# Work function, maximum atomic spin moment and surface energy of films with (100) faces: calculated values

Below are 9 films with (100) faces. Their work function, maximum atomic spin moment and surface energy were computed at the PBE level with GPAW.

| crystal | crystal structure | film | work function (eV) | max. spin moment of an atom (μB) | surface energy (J/m²) |
|---|---|---|---|---|---|
| CrGeTe2(100) | Pnnm | 10.2 Å | 4.5 | 3.477 | 0.30 |
| TaMn(100) | Cmmm | 11.1 Å | 3.6 | 3.424 | 2.29 |
| CaMnSi(100) | P4/nmm | 7.9 Å | 3.3 | 2.602 | 1.16 |
| MnP(100) | Pnma | 7.8 Å | 4.8 | 2.444 | 2.44 |
| FeMoAs2(100) | Pmn2_1 | 6.7 Å | 4.5 | 2.292 | 1.41 |
| Sr2CoReO6(100) | I4/m | 5.6 Å | 3.7 | 2.095 | 0.69 |
| Fe2SiGe(100) | P2_1 | 13.7 Å | 4.4 | 1.987 | 1.55 |
| TiVO4(100) | P-42_1m | 9.2 Å | 5.7 | 1.375 | 0.48 |
| Al2CoNi(100) | I4/mmm | 8.1 Å | 4.8 | 0.226 | 1.72 |

The surface energy ranges from 0.30 J/m² for CrGeTe2(100) to 2.44 J/m² for MnP(100). So MnP(100) has the highest value, and CrGeTe2(100) has the lowest. Now we compare the maximum atomic spin moment with the surface energy. In this table, no clear relation between them can be seen.